## Computed maximum atomic spin moments, crystals that contain vanadium

For 7 crystals that contain vanadium, the table gives the maximum atomic spin moments as calculated with AM05 in VASP 6.6.1. We take the structures from an earlier relaxation with PBEsol. The formula gives the mean atomic mass, so no calculation enters it.

| crystal | mean atomic mass (u) | max. spin moment of an atom (μB) |
|---|---|---|
| V2Zn3Al3 (C222) | 47 | 0.325 |
| Ta2NbVSe16 (I422) | 88 | 0.477 |
| Ti3VO8 (C2/m) | 27 | 0.817 |
| BiVO4 (P4/mmm) | 54 | 1.013 |
| V2AlGaO6 (R3) | 29 | 1.811 |
| VCuSeS (Pmm2) | 56 | 1.885 |
| VZn3 (Fmmm) | 62 | 1.939 |

In this table, maximum atomic spin moment and mean atomic mass show no clear relation.